## Minimum direct gaps across a set of crystals that contain oxygen

The workflow computed minimum direct gaps for 9 crystals that contain oxygen. It used PW91 as the method and FLEUR MaX-R8.1 as the program. The results are collected in the following table. Structure relaxation was done in a separate step with LDA. Unlike the other values, the mean atomic mass requires no calculation. The formula determines it.

| crystal | mean atomic mass (u) | minimum direct gap (eV) |
|---|---|---|
| ScTlO2 (R-3m) | 70.3 | 1.1 |
| CaTi2PbO6 (I-42m) | 43.9 | 1.8 |
| MgZnO2 (P3m1) | 30.4 | 1.9 |
| SnO2 (fluorite) | 50.2 | 2.0 |
| HfO2 (fluorite) | 70.2 | 3.9 |
| ZrO2 (fluorite) | 41.1 | 4.0 |
| KScO2 (R-3m) | 29.0 | 4.2 |
| SiO2 (rutile) | 20.0 | 5.6 |
| LiAlO2 (R-3m) | 16.5 | 7.0 |

The mean atomic mass and the minimum direct gap mostly move in opposite directions. Where the mean atomic mass is higher, the minimum direct gap is usually smaller. HfO2 and CaTi2PbO6 are an example of an exception. Although the mean atomic mass of HfO2 is higher, at 70.2 u against 43.9 u, its minimum direct gap is larger, at 3.9 eV against 1.8 eV. ScTlO2 and HfO2 have nearly the same mean atomic mass, 70.3 u and 70.2 u. Their minimum direct gap differs clearly, with 1.1 eV for ScTlO2 and 3.9 eV for HfO2.